The following 6 crystals of space group P6_222 that contain oxygen are listed with their lattice parameter c, mean nearest-neighbour distance and formation energy, as calculated in VASP with r2SCAN. Mean atomic mass: from the formula, not from the calculations.

| crystal | c (Å) | mean atomic mass (u) | mean nearest-neighbour distance (Å) | formation energy (eV/atom) |
|---|---|---|---|---|
| TiO2 | 6.29 | 26.62 | 1.8116 | -3.2204 |
| CO2 | 4.63 | 14.67 | 1.3869 | -0.6683 |
| SnO2 | 6.58 | 50.24 | 1.9228 | -1.3875 |
| HfO2 | 6.73 | 70.16 | 1.9368 | -3.5145 |
| SiO2 | 5.54 | 20.03 | 1.6087 | -3.0489 |
| GeO2 | 5.94 | 34.88 | 1.7461 | -1.7111 |

The lattice parameter c of HfO2, 6.73 Å, is the largest in the table. That of CO2, 4.63 Å, is the smallest. Ranking the crystals by lattice parameter c gives the same ranking as by mean nearest-neighbour distance, with no exception.